### Results for single layers that contain selenium: effective hole mass and band gap

We ran PBEsol calculations in GPAW with local orbitals for 6 single layers that contain selenium, and the table gives their effective hole mass and band gap.

```
crystal   hole mass (mₑ)  band gap (eV)
In5SbSe9            0.43           0.43
Sn2TeSe             0.08           0.54
Bi5SbSe9            0.77           0.69
Sn3Se2S4            0.40           0.98
Ga5SbSe9            0.42           1.12
W2MoSe6             0.50           1.60
```

Of all entries, Bi5SbSe9 has the largest effective hole mass (0.77 mₑ) and Sn2TeSe the smallest effective hole mass (0.08 mₑ). We see no clear relation between the band gap and the effective hole mass here. A mean effective hole mass of 0.54 mₑ holds for the 3 crystals that contain antimony, compared with 0.33 mₑ for the others.